The table lists the maximum atomic spin moment and maximum shift of a host atom of 6 oxygen interstitials. All values come from calculations with PBE in VASP.

```
crystal    crystal structure                            defect  max. spin moment of an atom (μB)  max. shift of a host atom (Å)
Zr2Co21B6              Fm-3m  O interstitial, cell of 30 atoms                              1.50                           0.19
NiO                     R-3m  O interstitial, cell of 29 atoms                              1.32                           0.70
Cu2O                   Pn-3m  O interstitial, cell of 25 atoms                              0.36                           0.38
Cu4O3               I4_1/amd  O interstitial, cell of 29 atoms                              0.32                           0.17
AlCo               CsCl type  O interstitial, cell of 33 atoms                              0.00                           0.41
Si5Sn                   P2/m  O interstitial, cell of 25 atoms                              0.00                           0.46
```

The maximum shift of a host atom and the maximum atomic spin moment show no clear relation in this table.